**Densities of states near the Fermi level: calculated values for crystals that contain ruthenium**

For 18 crystals that contain ruthenium, the densities of states near the Fermi level were calculated with PBE in GPAW. The results are listed in the table below. The mean atomic masses are determined by the formulas, not by the calculations.

| crystal | mean atomic mass (u) | DOS within 0.2 eV of the Fermi level (states/eV per atom) |
|---|---|---|
| Al2CoPtRu2 (P4mm) | 85 | 0.760 |
| Nb2RuC (P6_3/mmc) | 75 | 0.649 |
| Co3Ni3Ru2 (P4mm) | 69 | 1.507 |
| RuWN2 (P3m1) | 78 | 0.605 |
| SrRu2PbO6 (Imm2) | 59 | 0.469 |
| Ru3Mo (P-6m2) | 100 | 0.983 |
| Ru5Mo (P-6m2) | 100 | 0.969 |
| Ti3CoRuMo (P4mm) | 67 | 0.768 |
| SrNbRu2Si2 (P4mm) | 73 | 0.804 |
| Ti2Al3Ru3 (P-4m2) | 60 | 0.508 |
| NiPtRu2 (P4mm) | 114 | 1.256 |
| Co2Ru (C2/m) | 73 | 1.541 |
| TiAl2Ru (Heusler) | 51 | 0.986 |
| Ti2Ru (antifluorite) | 66 | 1.524 |
| LiTaRu2 (Heusler) | 98 | 0.847 |
| Ta3NbRu4 (I4/mmm) | 130 | 0.878 |
| TaNbRu2 (P4/mmm) | 119 | 0.887 |
| RuSi2 (P6/mmm) | 52 | 0.585 |

No crystal in the table exceeds the density of states near the Fermi level of Co2Ru, which is 1.541 states/eV per atom, and none falls below that of SrRu2PbO6, which is 0.469 states/eV per atom. Sorted by mean atomic mass, the crystals show no systematic order in density of states near the Fermi level.